# Table of maximum gap near the Fermi level, distance to the site's neighbours and change in volume per atom for point defects in crystals that contain oxygen

This section collects maximum gap near the Fermi level, distance to the site's neighbours and change in volume per atom for 12 point defects in crystals that contain oxygen. All values are my own r2SCAN results from VASP.

\begin{tabular}{lrrrrr}
\hline
crystal & crystal structure & defect & max. gap near the Fermi level (eV) & mean distance to neighbours (Å) & change in volume (\%) \\
\hline
ZrO2 & rutile & Cl-doped, cell of 24 atoms & 3.86 & 2.54 & 3.84 \\
RbMgBO3 & P6\_3/mmc & Si-doped, cell of 36 atoms & 2.15 & 1.64 & 3.73 \\
Li3PO4 & Pmn2\_1 & 8.33\% Mn & 2.30 & 2.13 & 3.33 \\
MgO & rock salt & Ga-doped, cell of 32 atoms & 3.84 & 2.19 & 2.16 \\
CdO & wurtzite & Y-doped, −1\% biaxial strain in the (0001) plane, cell of 36 atoms & 0.29 & 2.15 & 0.51 \\
LuYTa2O8 & C2 & Hf-doped, cell of 24 atoms & 4.40 & 2.00 & 0.41 \\
Mg4Zn3O7 & R3m & 4.76\% N & 2.02 & 2.13 & 0.40 \\
HfTiO4 & P2\_12\_12 & Ga-doped, cell of 24 atoms & 3.05 & 2.01 & 0.38 \\
InCuO2 & R-3m & Co-doped, cell of 28 atoms & 0.26 & 1.82 & 0.20 \\
YNbO4 & C2/c & Ta-doped, cell of 24 atoms & 4.13 & 1.90 & -0.07 \\
NaLaTi2O6 & I-42m & Li-doped, cell of 40 atoms & 2.50 & 2.73 & -0.45 \\
SrTiO3 & I4/mcm & Ni-doped, cell of 40 atoms & 0.70 & 1.90 & -1.48 \\
\hline
\end{tabular}

The maximum gap near the Fermi level ranges from 0.26 eV for Co-doped InCuO2 to 4.40 eV for Hf-doped LuYTa2O8. Sorting by maximum gap near the Fermi level does not bring the distance to the site's neighbours into any clear order.